We calculated lattice thermal conductivity at 300 K and transverse speed of sound for 6 crystals of space group P3m1 with PBEsol, using GPAW, and put the results in the table below.

```json
[
  {"crystal": "InAlN2", "lattice thermal conductivity at 300 K (W/(m K))": 88.7, "transverse speed of sound (km/s)": 3.64},
  {"crystal": "ZnBeS2", "lattice thermal conductivity at 300 K (W/(m K))": 31.7, "transverse speed of sound (km/s)": 3.59},
  {"crystal": "MgGeN2", "lattice thermal conductivity at 300 K (W/(m K))": 57.9, "transverse speed of sound (km/s)": 4.05},
  {"crystal": "Zn2TeS", "lattice thermal conductivity at 300 K (W/(m K))": 9.9, "transverse speed of sound (km/s)": 2.29},
  {"crystal": "ZnCdSeS", "lattice thermal conductivity at 300 K (W/(m K))": 10.0, "transverse speed of sound (km/s)": 2.05},
  {"crystal": "AlGaBAs3", "lattice thermal conductivity at 300 K (W/(m K))": 23.4, "transverse speed of sound (km/s)": 3.25}
]
```

MgGeN2 has the highest transverse speed of sound here, 4.05 km/s. At the other end is ZnCdSeS, with 2.05 km/s. Roughly speaking, crystals with a higher transverse speed of sound tend to have a higher lattice thermal conductivity at 300 K too. One exception is MgGeN2 against InAlN2: MgGeN2 has the higher transverse speed of sound (4.05 km/s versus 3.64 km/s), but its lattice thermal conductivity at 300 K is lower, 57.9 W/(m K) versus 88.7 W/(m K). If you only looked at transverse speed of sound, you'd call InAlN2 (3.64 km/s) and ZnBeS2 (3.59 km/s) alike. Their lattice thermal conductivity at 300 K of 88.7 W/(m K) and 31.7 W/(m K) says otherwise.